### Formation energies of crystals of space group Cmc2_1 that contain tin

This table gives calculated values of the formation energies for 12 crystals of space group Cmc2_1 that contain tin, obtained with PBE in VASP. No calculation is involved in the mean atomic mass, which follows from the composition given by the formula.

```
crystal,mean atomic mass (u),formation energy (eV/atom)
GeSn3C2,75.5,0.68
Si5Sn,43.2,0.19
GeSnTe4,117.0,-0.06
Er2V3Sn5,108.1,-0.11
CuAu2Sn3,135.6,-0.13
Tm2Mn3Sn5,109.6,-0.17
CoPd3Sn2Bi2,129.2,-0.20
Tb2GaFe3Sn4,103.0,-0.22
Ho2GaCo3Sn4,105.1,-0.39
Dy2FeRh2Sn5,118.0,-0.53
Y2CoRh2Sn5,103.6,-0.60
Li4SnS3O,28.7,-1.22
```

Here the formation energy and the mean atomic mass do not vary together in any recognizable way.

A calculated result does not establish that a crystal can be made, and some of the crystals considered here exist only on paper.